Calculated values of density and mean nearest-neighbour distance follow for 14 crystals of space group R3m. Method: LAK. Program: VASP 6.6.1.

```
crystal       density (g/cm³)  mean nearest-neighbour distance (Å)
TaVCN                  10.434                                2.126
ScBiO3                  6.651                                2.155
HfGe2Sn                 6.049                                2.697
Ga2O3                   5.916                                1.962
InAlN2                  5.320                                1.960
GaInAs2                 5.152                                2.547
Ga2AsP                  4.538                                2.419
Al3Ga2Sb3As2            4.385                                2.583
CuSiAsS                 4.152                                2.237
MgAl2O4                 3.574                                1.867
NaGeNO                  2.944                                1.876
LiBrO3                  2.800                                1.721
RbS3Br                  2.576                                2.542
Mg2AsCl                 2.462                                2.533
```

No clear pattern links the mean nearest-neighbour distance to the density among these crystals. TaVCN has the highest density in the table, at 10.434 g/cm³, and Mg2AsCl the lowest, at 2.462 g/cm³.